### On the elastic constant C11 and Poisson's ratio of elemental crystals

We consider here 11 elemental crystals, whose elastic constant C11 and Poisson's ratio were computed with optB88-vdW in VASP and are listed in the table that follows.

| crystal | structure | C11 (GPa) | Poisson's ratio |
|---|---|---|---|
| Mn | bcc | 241.87 | 0.4157 |
| Pd | fcc | 204.89 | 0.3881 |
| Al | fcc | 91.62 | 0.3730 |
| Ta | bcc | 273.75 | 0.3536 |
| Zr | fcc | 117.25 | 0.3478 |
| Ti | hcp | 174.17 | 0.3360 |
| Mo | bcc | 454.03 | 0.3106 |
| Rh | fcc | 414.29 | 0.2600 |
| Te | P3_121 | 39.13 | 0.2429 |
| Ge | P6_3/mmc | 111.43 | 0.2229 |
| Si | diamond | 153.20 | 0.2104 |

At 0.4157, the Poisson's ratio of Mn is the highest in the table, whereas that of Si, at 0.2104, is the lowest. As far as these crystals are concerned, the elastic constant C11 and the Poisson's ratio seem to vary independently.